**Results for point defects in crystals that contain tantalum: distance to the site's neighbours, density of states near the Fermi level and change in volume per atom**

We calculate distance to the site's neighbours, density of states near the Fermi level and change in volume per atom for 10 point defects in crystals that contain tantalum with r2SCAN+SOC, running the unnamed code, and list the results below.

```
crystal    crystal structure                                                                defect  mean distance to neighbours (Å)  DOS within 0.4 eV of the Fermi level (states/eV per atom)  change in volume (%)
TaBe2            cubic Laves                                            Cu-doped, cell of 24 atoms                           2.7126                                                        0.5                 -2.70
TaW2Mo2C5               P3m1                                                                25% Mn                           2.0636                                                        0.3                 -2.19
TaCo3             Cu3Au type                                                               12.5% W                           2.5155                                                        0.8                 -0.46
TaN                  WC type  Nb-doped, −2.4% biaxial strain in the (0001) plane, cell of 36 atoms                           2.2100                                                        0.0                  0.00
TaC                rock salt                                            In-doped, cell of 54 atoms                           2.2960                                                        0.3                  0.71
TaV2             cubic Laves                                            Sn-doped, cell of 24 atoms                           3.0280                                                        1.1                  0.83
Ta                       bcc                                                               3.12% Y                           2.9611                                                        1.3                  1.12
Ta2Si                 I4/mcm                                            Pt-doped, cell of 24 atoms                           2.6478                                                        0.5                  1.39
TiTa2Si2              P4/mbm                                            Sb-doped, cell of 30 atoms                           2.7189                                                        0.4                  2.28
TaMoN                 P4/nmm                                                              6.25% As                           2.4227                                                        0.3                  2.66
```

We see a general tendency for a larger distance to the site's neighbours to go with a higher density of states near the Fermi level. Compare Sb-doped TiTa2Si2 with TaCo3 with 12.5% W: the distance to the site's neighbours of Sb-doped TiTa2Si2 is larger (2.7189 Å against 2.5155 Å), and still its density of states near the Fermi level is lower, at 0.4 states/eV per atom against 0.8 states/eV per atom. The distance to the site's neighbours is largest for Sn-doped TaV2 (3.0280 Å) and smallest for TaW2Mo2C5 with 25% Mn (2.0636 Å).